### Lattice parameter b, lattice parameter c and shear modulus for a set of crystals of space group C222 that contain ruthenium

Listed below are 6 crystals of space group C222 that contain ruthenium together with their lattice parameter b, lattice parameter c and shear modulus, as calculated in UPET at the PET-OMat-S level. A word of caution: calculations like these cannot establish that every crystal listed can be made, and some exist only on paper.

| crystal | b (Å) | c (Å) | shear modulus (GPa) |
|---|---|---|---|
| Co2NiCu2Ru3 | 7.33 | 5.16 | 89 |
| NiCu2Ru3Mo2 | 7.77 | 5.25 | 65 |
| NiCu2Ir2Ru3 | 7.61 | 5.27 | 101 |
| Zr2CoNi2RuSi4 | 9.87 | 5.36 | 80 |
| Zr2Ni2IrRuSi4 | 10.07 | 5.41 | 77 |
| Hf2CoRu3Si4 | 9.45 | 5.64 | 79 |

The lattice parameter b and the lattice parameter c tend to rise together: a larger lattice parameter b mostly goes with a larger lattice parameter c. The trend does not hold for NiCu2Ru3Mo2 and NiCu2Ir2Ru3. Although the lattice parameter b of NiCu2Ru3Mo2 is larger (7.77 Å against 7.61 Å), its lattice parameter c of 5.25 Å is smaller than the 5.27 Å of NiCu2Ir2Ru3. If we separate out the 3 crystals that contain silicon, their mean lattice parameter b comes to 9.80 Å, compared with 7.57 Å for the rest. For the lattice parameter b, the extremes are Zr2Ni2IrRuSi4 (10.07 Å) and Co2NiCu2Ru3 (7.33 Å), the former being the largest and the latter the smallest.